We list below the work function and mean nearest-neighbour distance of 9 films that contain tantalum. None of these numbers is measured: all come from r2SCAN calculations run in the unnamed code.

| crystal | crystal structure | film | work function (eV) | mean nearest-neighbour distance (Å) |
|---|---|---|---|---|
| Ta5RuW4(110) | P4/mmm | 4.5 Å | 4.63 | 2.621 |
| TiTa3(110) | Fm-3m | 7.0 Å | 4.83 | 2.761 |
| TaNb2N3(10-10) | R32 | 4.4 Å | 3.96 | 2.098 |
| HfTa3NbC5(100) | – | 9 Å, Hf at the surface | 3.75 | 2.133 |
| ZrTaIr2Si2(100) | Pmn2_1 | 7.8 Å | 4.57 | 2.449 |
| HfTa2C3(001) | Immm | 4.8 Å | 4.25 | 2.202 |
| Ta18Al19Ge2(10-11) | – | 13 Å, Ge at the surface | 3.91 | 2.631 |
| Ta2NbSi2Ge4(001) | C222 | 13.4 Å | 4.39 | 2.621 |
| Ta2NbW5(100) | I4/mmm | 9.0 Å | 4.76 | 2.715 |

- The work function is largest for TiTa3(110), at 4.83 eV, and smallest for HfTa3NbC5(100), at 3.75 eV.
- Crystals with a larger work function mostly have a larger mean nearest-neighbour distance as well.
- ZrTaIr2Si2(100) and Ta18Al19Ge2(10-11) go against this. Although ZrTaIr2Si2(100) has the larger work function of the two (4.57 eV and 3.91 eV), its mean nearest-neighbour distance of 2.449 Å is smaller than the 2.631 Å of Ta18Al19Ge2(10-11).